## Density, formation energy and mean nearest-neighbour distance for a set of crystals of space group P3m1

The table below lists the calculated density, formation energy and mean nearest-neighbour distance of 9 crystals of space group P3m1, obtained with PBE+D4 in CP2K 2026.2.

| crystal | density (g/cm³) | formation energy (eV/atom) | mean nearest-neighbour distance (Å) |
|---|---|---|---|
| In2Se2S | 5.6 | -0.5506 | 2.6721 |
| Zn5HgTe4Se2 | 6.0 | -0.3866 | 2.5745 |
| AlIn2Sb2As | 5.1 | -0.1137 | 2.6467 |
| SrZnAlSi2 | 3.6 | -0.1583 | 2.6315 |
| Cd2HgSeS2 | 5.9 | -0.4932 | 2.5744 |
| GaIn2As3 | 5.4 | -0.1849 | 2.5547 |
| AlBBiAs | 6.1 | 0.2290 | 2.2606 |
| In3SbP2 | 5.1 | -0.1094 | 2.6018 |
| GaTlSeS | 6.2 | -0.3691 | 2.5487 |

- Reading down the column, In2Se2S has the largest mean nearest-neighbour distance, 2.6721 Å, and AlBBiAs the smallest, 2.2606 Å.
- Next, set mean nearest-neighbour distance against density. On the whole, the crystals with a larger mean nearest-neighbour distance are those with a lower density.
- Against the tendency, In2Se2S combines a larger mean nearest-neighbour distance than In3SbP2 (2.6721 Å against 2.6018 Å) with a density that is higher (5.6 g/cm³ against 5.1 g/cm³).
- Similar mean nearest-neighbour distance does not guarantee similar density, as AlIn2Sb2As (2.6467 Å, 5.1 g/cm³) and SrZnAlSi2 (2.6315 Å, 3.6 g/cm³) show.